We now look at 7 crystals that contain boron. Their effective hole mass and effective electron mass, as given below, come from LDA calculations carried out in GPAW. The crystal structures were not relaxed with the same method. That step had already been done with rev-vdW-DF2. The mean atomic mass follows from the formula and does not depend on the calculations.

| crystal | hole mass (mₑ) | electron mass (mₑ) | mean atomic mass (u) |
|---|---|---|---|
| GaInBN3 (P6_3/m) | 1.4 | 0.38 | 39.56 |
| B5SbN6 (Cm) | 1.3 | 1.06 | 21.65 |
| InB2N3 (P6_3/mcm) | 1.0 | 0.33 | 29.74 |
| BN (Fmm2) | 0.9 | 0.47 | 12.41 |
| Al2B2PN3 (Pmm2) | 0.7 | 0.34 | 18.57 |
| Al2B2AsN3 (Pmm2) | 0.7 | 0.32 | 24.07 |
| B2PN (P-6m2) | 0.1 | 0.29 | 16.65 |

There is a general tendency for the effective hole mass to be larger in crystals whose effective electron mass is larger. An exception appears with B5SbN6 and GaInBN3. The effective hole mass of B5SbN6 is smaller (1.3 mₑ, against 1.4 mₑ for GaInBN3), even though B5SbN6 has the larger effective electron mass (1.06 mₑ, against 0.38 mₑ). For the effective electron mass, the two extremes are B5SbN6, at 1.06 mₑ, and B2PN, at 0.29 mₑ.